Here we have 8 crystals that contain zinc. For each one the table gives the volume per atom, minimum direct gap, density and formation energy. These are calculated values, from PBE+D4 runs in CP2K.

| crystal | volume per atom (Å³) | minimum direct gap (eV) | density (g/cm³) | formation energy (eV/atom) |
|---|---|---|---|---|
| Zn3CdHgTe5 (Cm) | 31.004 | 0.526 | 6.14 | -0.4489 |
| ZnCd5Se3S3 (P3m1) | 26.197 | 0.635 | 5.07 | -0.6390 |
| MgZn2CdO4 (Amm2) | 13.826 | 0.718 | 4.98 | -1.5897 |
| Zn3HgSe2S2 (P3m1) | 22.798 | 0.725 | 5.63 | -0.6300 |
| MgZn3CdTe5 (R3m) | 30.596 | 0.924 | 5.27 | -0.4632 |
| MgZnSe2 (R3m) | 24.734 | 1.537 | 4.16 | -0.9198 |
| MgZn2Se3 (I-4m2) | 24.110 | 1.590 | 4.50 | -0.8575 |
| MgZn2S3 (I-4m2) | 20.598 | 2.400 | 3.38 | -1.1337 |

In this set, Zn3CdHgTe5 has the highest density: 6.14 g/cm³. MgZn2S3 lies at the other end, with 3.38 g/cm³. The density and the formation energy tend to rise together in this table. A crystal with a higher density will most often have a higher formation energy. A few may break the pattern. Not every pair follows the trend. For MgZn2CdO4 the density is 4.98 g/cm³ and the formation energy is -1.5897 eV/atom. For MgZnSe2 they are 4.16 g/cm³ and -0.9198 eV/atom. So MgZn2CdO4 has the higher density, but its formation energy is lower. In this table, 5 crystals contain magnesium. Their mean density is 4.46 g/cm³. The remaining crystals average 5.61 g/cm³. Compare ZnCd5Se3S3 and MgZn2CdO4. Their density is nearly the same: 5.07 g/cm³ and 4.98 g/cm³. Their formation energy is clearly not: -0.6390 eV/atom and -1.5897 eV/atom.